This table records the density, lattice parameter c, minimum optical phonon frequency and maximum zone-centre phonon frequency without LO shift calculated for 6 crystals of space group Cc. The unnamed code was used with LDA throughout.

| crystal | density (g/cm³) | c (Å) | min. optical phonon at Γ (cm⁻¹) | max. phonon at Γ, no LO shift (cm⁻¹) |
|---|---|---|---|---|
| BaSeS | 4.723 | 9.03 | 57.05 | 327.6 |
| Ga2InP3 | 4.540 | 6.76 | 65.71 | 383.2 |
| SrSeS | 4.335 | 8.42 | 67.59 | 320.6 |
| CaSeS | 3.760 | 7.95 | 67.91 | 322.5 |
| AlGa2P3 | 3.633 | 6.62 | 82.21 | 443.8 |
| Ga2BP3 | 4.111 | 6.15 | 100.09 | 690.4 |

In most cases, a higher minimum optical phonon frequency went with a lower density. Ga2BP3 and CaSeS went against this. With a minimum optical phonon frequency of 100.09 cm⁻¹, Ga2BP3 exceeded CaSeS, at 67.91 cm⁻¹, yet the density of Ga2BP3 was 4.111 g/cm³ and thus higher than the 3.760 g/cm³ of CaSeS. Of the crystals in the table, BaSeS had the highest density, at 4.723 g/cm³, and AlGa2P3 the lowest, at 3.633 g/cm³. The density increased at every step down the group in the series CaSeS 3.760 g/cm³, SrSeS 4.335 g/cm³, BaSeS 4.723 g/cm³.